# Calculated density of states near the Fermi level and formation energy for crystals of space group P-62m

This table covers 10 crystals of space group P-62m. It gives their density of states near the Fermi level and formation energy, calculated with PBEsol. The program was GPAW. The mass column needs no calculation. The formula fixes it.

| crystal | DOS within 0.2 eV of the Fermi level (states/eV per atom) | formation energy (eV/atom) | mean atomic mass (u) |
|---|---|---|---|
| In3Te3N | 0.55 | 0.185 | 106 |
| Pd2As | 0.56 | −0.363 | 96 |
| TiVGe | 0.87 | −0.402 | 57 |
| Pd2Ge | 0.24 | −0.581 | 95 |
| TiGaNi | 0.65 | −0.594 | 59 |
| NbCoB | 0.87 | −0.618 | 54 |
| TaFeB | 0.62 | −0.689 | 83 |
| Sc6CoTe2 | 1.24 | −0.717 | 65 |
| PdPtSi | 0.18 | −0.752 | 110 |
| Sc3Te3N | 0.12 | −1.226 | 76 |

Of all entries, In3Te3N has the highest formation energy: 0.185 eV/atom. At the other end is Sc3Te3N, with −1.226 eV/atom. In this table the density of states near the Fermi level and the formation energy show no clear relation.